A table of mean nearest-neighbour distance and work function for films with (100) faces

This table covers 13 films with (100) faces. For each, it gives the mean nearest-neighbour distance and work function, calculated with PBEsol in the unnamed plane-wave code.

```
crystal          crystal structure                    film  mean nearest-neighbour distance (Å)  work function (eV)
CoRh2Ru(100)                     –  8 Å, Ru at the surface                                 2.53               5.355
CoCu4(100)                    C2/m                   7.3 Å                                 2.46               4.796
WGe2(100)                   I4/mmm                   5.0 Å                                 2.55               4.777
WMo(100)                      C2/m                  13.3 Å                                 2.67               4.734
ThBi2(100)                  P4/nmm                   9.0 Å                                 3.18               4.583
InAu3Sb2(100)               I4/mmm                   5.9 Å                                 2.75               4.579
VRh8(100)                        –  8 Å, Rh at the surface                                 2.56               4.572
NiPdSiGe(100)               Pmn2_1                   5.2 Å                                 2.31               4.513
TiTaSi2Ge2(100)                 C2                   4.2 Å                                 2.54               4.377
NiBiP(100)                  Pca2_1                   9.0 Å                                 2.36               4.193
Zr3HfN4(100)                  Imm2                   7.9 Å                                 2.16               3.815
Zr2Sb(100)                  I4/mmm                   4.1 Å                                 2.91               3.732
BaAl4(100)                  I4/mmm                   6.8 Å                                 2.84               3.676
```

For mean nearest-neighbour distance, ThBi2(100) stands at the top with 3.18 Å. Zr3HfN4(100) stands at the bottom with 2.16 Å. We find no clear link between work function and mean nearest-neighbour distance in these crystals.